### Calculated maximum atomic spin moment, mean nearest-neighbour distance and density of crystals that contain aluminium

I run PBE calculations in VASP 6.6.1 for 19 crystals that contain aluminium, and the table shows the resulting maximum atomic spin moment, mean nearest-neighbour distance and density.

| crystal | max. spin moment of an atom (μB) | mean nearest-neighbour distance (Å) | density (g/cm³) |
|---|---|---|---|
| AlFe2O4 (spinel) | 3.84 | 1.88 | 4.63 |
| GdAlGa2O6 (Cm) | 6.76 | 1.92 | 5.76 |
| Sc2AlFeO6 (Fm-3m) | 0.95 | 1.98 | 4.56 |
| NdAlO3 (R-3c) | 2.83 | 2.01 | 6.75 |
| V4AlC3 (P6_3/mmc) | 0.00 | 2.12 | 5.27 |
| Ta5Cr3Al2C6 (P3m1) | 1.80 | 2.22 | 10.28 |
| AlCo4Ge (P-6m2) | 1.06 | 2.37 | 7.98 |
| Al3FeCo4 (Im-3m) | 2.67 | 2.47 | 6.70 |
| AlFe3 (Fm-3m) | 2.37 | 2.49 | 6.83 |
| Zr2NbMn8Al (P3m1) | 1.31 | 2.50 | 7.64 |
| MnAl4Cu (I422) | 1.23 | 2.51 | 4.07 |
| Mn6AlSn (P-6m2) | 1.92 | 2.53 | 7.51 |
| Mn2Al6Cu3Re (C2/m) | 2.40 | 2.58 | 6.63 |
| AlFe3 (Cu3Au type) | 2.35 | 2.58 | 6.64 |
| YAl8Ni4 (I4/mmm) | 0.00 | 2.58 | 4.75 |
| MnZnAl9W (P-6m2) | 1.60 | 2.64 | 4.70 |
| AlCoAgIr (F-43m) | 1.22 | 2.64 | 11.25 |
| MnAlInCu (P4mm) | 2.73 | 2.65 | 7.08 |
| EuAlGa3 (I4mm) | 6.55 | 2.72 | 6.16 |

Here the mean nearest-neighbour distance and the maximum atomic spin moment seem unrelated, at least in any way the table makes clear. The crystals that contain oxygen (4 of them) have a mean maximum atomic spin moment of 3.59 μB, the others one of 1.95 μB.